**Calculated density of states near the Fermi level and mean nearest-neighbour distance of films that contain nickel**

Each row of the table below is one of 10 films that contain nickel. The columns give the density of states near the Fermi level and mean nearest-neighbour distance, which we calculated with vdW-DF-cx in SIESTA.

```
crystal,crystal structure,film,DOS within 0.2 eV of the Fermi level (states/eV per atom),mean nearest-neighbour distance (Å)
NiPtSi2(010),–,"11 Å, Si at the surface",0.344,2.3476
NiSi2(111),fluorite,9.3 Å,0.352,2.3275
Ni2Pt2Si3Ge(010),–,"11 Å, Ge at the surface",0.393,2.3746
AlNi2Pt2Si3(010),–,"11 Å, Al at the surface",0.448,2.3589
NiGe(010),Pnma,6.9 Å,0.496,2.3449
Al4Ni3(001),C2/m,4.5 Å,0.570,2.4100
MnNi(110),CsCl type,4.1 Å,0.652,2.4149
FeNiPt2(110),–,"8 Å, Ni at the surface",0.863,2.5442
Co3Ni(110),P4/mmm,6.9 Å,1.260,2.3940
NiPt(110),P4/mmm,9.5 Å,1.602,2.5789
```

The density of states near the Fermi level and the mean nearest-neighbour distance tended to move together. Crystals whose density of states near the Fermi level was higher mostly had a mean nearest-neighbour distance that was larger. The trend did not hold for every pair. NiGe(010) had the higher density of states near the Fermi level (0.496 states/eV per atom against 0.393 states/eV per atom), yet its mean nearest-neighbour distance (2.3449 Å) was smaller than that of Ni2Pt2Si3Ge(010) (2.3746 Å).